The table that follows gathers 8 films with (110) faces that contain gold together with their mean nearest-neighbour distance and surface energy. The values are not measured but calculated, with MACE-MPA-0 as implemented in MACE.

```
crystal        crystal structure    film  mean nearest-neighbour distance (Å)  surface energy (J/m²)
MnAlAu2(110)             Heusler   6.7 Å                                2.756                  0.847
ZnAu(110)              CsCl type   6.7 Å                                2.760                  0.622
InAu3Sb2(110)             I4/mmm   5.6 Å                                2.779                  0.362
ZrMnInAu(110)               P4mm   4.9 Å                                2.786                  0.888
TiAu2(110)                I4/mmm  12.1 Å                                2.801                  1.084
Nb8Au(110)                I4/mmm  20.5 Å                                2.834                  2.301
Au(110)                      bcc  11.7 Å                                2.863                  0.730
LaAu2Sn(110)             Heusler   7.7 Å                                3.090                  0.676
```

The surface energy ranges from 0.362 J/m² for InAu3Sb2(110) to 2.301 J/m² for Nb8Au(110). The mean nearest-neighbour distance gives little indication of the surface energy here. The two do not appear to be related in any clear way.